For 9 crystals of four elements I computed mean nearest-neighbour distances at the PBE+D3(BJ) level in CP2K. The table gives the values. I derived the mean atomic mass from each formula. It is not a calculated result.

<table>
<tr><th>crystal</th><th>structure</th><th>mean nearest-neighbour distance (Å)</th><th>mean atomic mass (u)</th></tr>
<tr><td>Ga2In3As3P2</td><td>Imm2</td><td>2.4793</td><td>77</td></tr>
<tr><td>Ba2SrSn3O9</td><td>P-3m1</td><td>2.2504</td><td>57</td></tr>
<tr><td>SrCuSnO4</td><td>I4mm</td><td>2.1046</td><td>48</td></tr>
<tr><td>AlGa3In2As6</td><td>Cm</td><td>2.4869</td><td>76</td></tr>
<tr><td>Si5GeSnC5</td><td>Pm</td><td>1.9532</td><td>33</td></tr>
<tr><td>AlGaInSb3</td><td>P3m1</td><td>2.6939</td><td>96</td></tr>
<tr><td>Ga3In2As3P2</td><td>Cm</td><td>2.4441</td><td>73</td></tr>
<tr><td>Sb2SeSI2</td><td>Pmn2_1</td><td>2.7847</td><td>101</td></tr>
<tr><td>CdAg2GeSe4</td><td>I-4</td><td>2.4943</td><td>90</td></tr>
</table>

- The largest mean nearest-neighbour distance in the table belongs to Sb2SeSI2 (2.7847 Å), the smallest to Si5GeSnC5 (1.9532 Å).
- In most cases I see a larger mean nearest-neighbour distance go along with a higher mean atomic mass.
- This does not hold for Ga2In3As3P2 and AlGa3In2As6. Although Ga2In3As3P2 has the higher mean atomic mass (77 u against 76 u), its mean nearest-neighbour distance of 2.4793 Å is smaller than that of AlGa3In2As6, 2.4869 Å.